Calculated band gap and density, crystals of space group R-3

We calculate band gap and density for 11 crystals of space group R-3 with r2SCAN, running the unnamed code, and list the results below.

| crystal | band gap (eV) | density (g/cm³) |
|---|---|---|
| La2ScInO6 | 4.9 | 6.48 |
| CuAu5Sn6 | 0.0 | 10.93 |
| La2InFeO6 | 1.5 | 6.89 |
| LiAuF6 | 2.6 | 5.44 |
| LiSbO3 | 3.8 | 5.18 |
| ZrZnF6 | 6.6 | 3.78 |
| KSbO3 | 3.6 | 4.51 |
| TaAg2AsO6 | 2.2 | 8.61 |
| CdSnO3 | 1.8 | 7.13 |
| Sc2O3 | 4.7 | 3.72 |
| La2HfPbO6 | 2.7 | 7.79 |

For the band gap, ZrZnF6 leads the table with 6.6 eV, and CuAu5Sn6 comes last with 0.0 eV. The table shows the band gap mostly running against the density: higher density, smaller band gap. La2ScInO6 and KSbO3 do not fit the tendency. With the higher density (6.48 g/cm³ against 4.51 g/cm³), La2ScInO6 still has the larger band gap (4.9 eV against 3.6 eV).